# Calculated maximum shift of a host atom, defect formation energy and outward shift of the neighbours for nitrogen vacancies in crystals that contain nitrogen

For 18 nitrogen vacancies in crystals that contain nitrogen, we calculated the maximum shift of a host atom, defect formation energy and outward shift of the neighbours with r2SCAN, using VASP 6.6.1. The results are given below.

| crystal | crystal structure | defect | max. shift of a host atom (Å) | defect formation energy (eV) | mean outward shift of neighbours (Å) |
|---|---|---|---|---|---|
| Nb3CN2 | P-6m2 | N vacancy, cell of 23 atoms | 0.027 | 4.1 | 0.0 |
| ScAl5N6 | R3 | N vacancy (site 1 of 4), cell of 23 atoms | 0.090 | 6.5 | 0.0 |
| ZrTiN2 | R-3m | N vacancy, cell of 27 atoms | 0.116 | 3.3 | 0.1 |
| HfMoN2 | P-6m2 | N vacancy (next to 3 Hf and 3 Mo), cell of 31 atoms | 0.200 | 1.3 | -0.1 |
| TiTaNb2N4 | P3m1 | N vacancy (next to 3 Nb and 3 Ta), cell of 31 atoms | 0.020 | 4.6 | 0.0 |
| AlIn2N3 | P3m1 | N vacancy (next to 3 Al and 1 In), cell of 23 atoms | 0.326 | 3.9 | 0.0 |
| Al2In2P3N | P3m1 | N vacancy, cell of 31 atoms | 0.480 | 1.0 | 0.0 |
| HfTiCN | R3m | N vacancy, cell of 27 atoms | 0.106 | 3.3 | 0.1 |
| MgHg2N2 | P-3m1 | N vacancy, cell of 34 atoms | 0.234 | -3.1 | 0.0 |
| YScN2 | Pmmn | N vacancy (next to 4 Sc and 2 Y), cell of 31 atoms | 0.118 | 4.0 | 0.1 |
| Zr3Hf2CN4 | R3m | N vacancy (site 2 of 4), cell of 29 atoms | 0.081 | 3.7 | 0.1 |
| YSc5N6 | C2/m | N vacancy (next to 6 Sc), cell of 35 atoms | 0.106 | 4.0 | 0.1 |
| W2MoN3 | P-6m2 | N vacancy (next to 3 Mo and 3 W), cell of 23 atoms | 0.111 | 0.2 | 0.0 |
| Zr2Hf2N3 | R3m | N vacancy (next to 3 Hf and 3 Zr), cell of 27 atoms | 0.080 | 3.7 | 0.0 |
| Ga2AsN | R3m | N vacancy, cell of 27 atoms | 1.620 | 0.5 | -0.2 |
| ZrHf3N4 | Pm-3m | N vacancy (next to 4 Hf and 2 Zr), cell of 31 atoms | 0.084 | 3.5 | 0.0 |
| Sc3AlN4 | P2/m | N vacancy (site 5 of 6), cell of 31 atoms | 0.069 | 4.6 | 0.1 |
| ScInN2 | Pmmn | N vacancy (next to 4 In and 2 Sc), cell of 31 atoms | 0.106 | 2.9 | 0.0 |

A higher defect formation energy is, in most cases, accompanied by a smaller maximum shift of a host atom. Compared with the N vacancy in ScInN2, the N vacancy in AlIn2N3 has a higher defect formation energy (3.9 eV against 2.9 eV) but a larger maximum shift of a host atom (0.326 Å against 0.106 Å), contrary to the trend. The maximum shift of a host atom is largest for the N vacancy in Ga2AsN (1.620 Å) and smallest for the N vacancy in TiTaNb2N4 (0.020 Å). The defects are neutral, and their energies refer to atoms exchanged with the pure elements.